# Crystals that contain oxygen and their calculated volume per atom and shear modulus

We consider 10 crystals that contain oxygen. Their volume per atom and shear modulus, given in the table, are results of MACE-MPA-0 calculations carried out in MACE 0.3.16.

| crystal | structure | volume per atom (Å³) | shear modulus (GPa) |
|---|---|---|---|
| K8TiPbO8 | P1 | 20.7 | 14.1 |
| SiGe2SnO8 | C2 | 16.9 | 22.2 |
| Sc2CoSnO6 | P-6m2 | 12.4 | 36.1 |
| Y2ScCu3O6 | C2/m | 14.9 | 38.9 |
| LuYSc2O6 | Pm | 13.6 | 60.3 |
| ZnSnO3 | Pca2_1 | 11.5 | 66.5 |
| HfTi2TaO8 | Imm2 | 11.6 | 82.9 |
| VO2 | rutile | 10.3 | 85.2 |
| Ba4TiSn3O12 | Im-3m | 14.2 | 86.7 |
| Mg4ZnO5 | I4/m | 9.7 | 101.9 |

On the whole, crystals with a larger volume per atom have a lower shear modulus. The tendency does not hold in every case. Compare Ba4TiSn3O12 and ZnSnO3: the former has the larger volume per atom (14.2 Å³ against 11.5 Å³), but its shear modulus is higher (86.7 GPa against 66.5 GPa). The largest volume per atom in the table belongs to K8TiPbO8 (20.7 Å³), the smallest to Mg4ZnO5 (9.7 Å³).

Whether each of these crystals can be made is not settled by calculations of this kind. Some of them exist only on paper.